We calculated the density of states near the Fermi level, mean nearest-neighbour distance, work function and surface energy of 8 films with (001) faces with PBEsol. The calculations used the unnamed code. The table gives the results.

```
crystal,crystal structure,film,DOS within 0.2 eV of the Fermi level (states/eV per atom),mean nearest-neighbour distance (Å),work function (eV),surface energy (J/m²)
Rh2WO6(001),P4_2/mnm,13.5 Å,0.5,1.922,4.415,1.59
RuO2(001),rutile,15.5 Å,0.5,1.906,4.411,1.97
NbNi4P2(001),P4_2/mnm,5.3 Å,0.9,2.260,4.825,2.33
CuAsS(001),Pnma,10.7 Å,0.4,2.214,4.873,1.07
ZrRuP(001),Pnma,10.9 Å,0.8,2.467,3.511,2.62
BaPt4Si4(001),I4/m,9.2 Å,0.4,2.480,4.337,1.16
YNi(001),Pnma,8.1 Å,0.7,2.571,3.168,1.46
Cu4Pt(001),Immm,6.5 Å,0.5,2.490,4.563,2.06
```

Density of states near the Fermi level and surface energy mostly rise together. A higher density of states near the Fermi level usually comes with a higher surface energy. Compare YNi(001) with RuO2(001). The density of states near the Fermi level of YNi(001) is higher, at 0.7 states/eV per atom against 0.5 states/eV per atom. But its surface energy is lower, at 1.46 J/m² against 1.97 J/m².